# A table of crystals of space group P-1 that contain arsenic with their lattice parameter b and volume per atom

In this exercise we examine 8 crystals of space group P-1 that contain arsenic. The table reports their lattice parameter b and volume per atom, each calculated with r2SCAN as implemented in VASP 6.6.1.

```
crystal         b (Å)  volume per atom (Å³)
PdPtAs4         4.775                  20.0
Li3AlMo2As2O14  5.424                  11.1
Li3GaMo2As2O14  5.450                  11.3
Li3InMo2As2O14  5.494                  12.0
Zn2AsO5         5.787                  12.2
Zn2AsHO5        5.819                  11.6
Zr7As4O8        6.863                  16.8
NaAs3H2O9       7.554                  11.6
```

The volume per atom ranges from 11.1 Å³ for Li3AlMo2As2O14 to 20.0 Å³ for PdPtAs4. In this table, the volume per atom and the lattice parameter b show no clear relation to each other.